Here we collect the ionisation energy, minimum direct gap and electron affinity of 12 films with (11-20) faces that contain phosphorus. The values come from calculations with PBEsol, run in Quantum ESPRESSO. A separate relaxation with PBE gave the crystal structures used here.

| crystal | crystal structure | film | ionisation energy (eV) | minimum direct gap (eV) | electron affinity (eV) |
|---|---|---|---|---|---|
| Li2ZnCdP2(11-20) | R3m | 4.2 Å | 4.2 | 1.406 | 2.84 |
| Mg2PCl(11-20) | P3m1 | 7.9 Å | 5.0 | 1.472 | 3.55 |
| GaInP2(11-20) | P3m1 | 8.1 Å | 5.4 | 1.613 | 3.84 |
| Al2PN(11-20) | P3m1 | 10.5 Å | 5.0 | 0.906 | 4.13 |
| InP(11-20) | wurtzite | 14.7 Å | 5.2 | 0.962 | 4.27 |
| GaAlP2(11-20) | R3m | 7.8 Å | 5.6 | 1.656 | 4.32 |
| GaInAsP(11-20) | P3m1 | 6.2 Å | 5.4 | 1.380 | 4.39 |
| B2SbP(11-20) | P3m1 | 3.5 Å | 5.2 | 0.808 | 4.43 |
| Al5B5As8P2(11-20) | – | 9 Å, P at the surface | 5.0 | 0.772 | 4.65 |
| Al2AsP(11-20) | R3m | 9.9 Å | 5.5 | 1.238 | 4.67 |
| AlB2AsP2(11-20) | P3m1 | 7.0 Å | 5.4 | 0.794 | 4.70 |
| B2PN(11-20) | R3m | 7.3 Å | 5.1 | 0.777 | 4.92 |

There is an inverse trend between the electron affinity and the minimum direct gap. Crystals with a larger electron affinity mostly show a smaller minimum direct gap. GaAlP2(11-20) and Li2ZnCdP2(11-20) go against this trend. GaAlP2(11-20) has the larger electron affinity of the two, 4.32 eV against 2.84 eV. Yet its minimum direct gap is larger: 1.656 eV against 1.406 eV. Al2AsP(11-20) and AlB2AsP2(11-20) match closely in electron affinity (4.67 eV, 4.70 eV). Yet the minimum direct gap of Al2AsP(11-20) is 1.238 eV, while that of AlB2AsP2(11-20) is 0.794 eV.